# Table of maximum shift of a host atom and density of states near the Fermi level for point defects in crystals that contain tantalum

We computed the maximum shift of a host atom and density of states near the Fermi level of 8 point defects in crystals that contain tantalum with PBEsol in the unnamed code. The values are listed below.

| crystal | crystal structure | defect | max. shift of a host atom (Å) | DOS within 0.4 eV of the Fermi level (states/eV per atom) |
|---|---|---|---|---|
| Ta4Nb4CN3 | P3m1 | C interstitial, cell of 49 atoms | 2.398 | 0.419 |
| TiTaSi2 | P-6m2 | Si vacancy, cell of 35 atoms | 1.433 | 0.582 |
| Ta8W | I4/mmm | Ta vacancy (8-fold site), cell of 26 atoms | 0.117 | 1.166 |
| TaNbAl6 | Cmmm | Ta-on-Al antisite (site 2 of 3), cell of 32 atoms | 0.045 | 0.269 |
| TaB | rock salt | Ta vacancy, cell of 31 atoms | 0.035 | 0.212 |
| HfTaNbC3 | I4mm | Ta-on-Hf antisite, cell of 30 atoms | 0.032 | 0.316 |
| Ta6Nb | R-3 | Nb-on-Ta antisite, cell of 35 atoms | 0.017 | 1.348 |
| HfTaNb4N6 | Amm2 | Ta-on-Nb antisite (site 1 of 4), cell of 24 atoms | 0.013 | 0.276 |

The density of states near the Fermi level ranges from 0.212 states/eV per atom for the Ta vacancy in TaB to 1.348 states/eV per atom for the Nb-on-Ta antisite in Ta6Nb. We find no clear connection between the density of states near the Fermi level and the maximum shift of a host atom for these crystals.